We begin with a table of 9 crystals that contain indium and their minimum optical phonon frequency and Poisson's ratio. The values come from calculations with PET-MAD-S 1.6, carried out in UPET.

| crystal | min. optical phonon at Γ (cm⁻¹) | Poisson's ratio |
|---|---|---|
| Ga3In2AuSb6 (P3m1) | 21.14 | 0.3271 |
| In5SbAs3P (R3m) | 29.68 | 0.3056 |
| In4BiSbP2 (Cm) | 30.90 | 0.3056 |
| Li2In2SeS3 (C2) | 82.30 | 0.3054 |
| In2SbP (P3m1) | 42.15 | 0.3023 |
| GaIn4N5 (R-3m) | 73.96 | 0.3007 |
| AlInO3 (P6_3/mmc) | 96.78 | 0.2903 |
| Y2Zn8InAg (Pmmm) | 55.20 | 0.2779 |
| In2CS (R-3m) | 74.80 | 0.2666 |

Among the crystals in the table, AlInO3 has the highest minimum optical phonon frequency (96.78 cm⁻¹), and Ga3In2AuSb6 has the lowest minimum optical phonon frequency (21.14 cm⁻¹). If we compare the Poisson's ratio with the minimum optical phonon frequency, we see a general tendency for a higher Poisson's ratio to come with a lower minimum optical phonon frequency. Li2In2SeS3 and Y2Zn8InAg are one example that goes against this tendency. Li2In2SeS3 has the higher Poisson's ratio (0.3054 against 0.2779), but its minimum optical phonon frequency is higher: 82.30 cm⁻¹ against 55.20 cm⁻¹. On average, the minimum optical phonon frequency is 30.97 cm⁻¹ for the 4 crystals that contain antimony and 76.61 cm⁻¹ for the rest. In2SbP and GaIn4N5 have nearly the same Poisson's ratio (0.3023 and 0.3007), but clearly different minimum optical phonon frequencies: 42.15 cm⁻¹ and 73.96 cm⁻¹.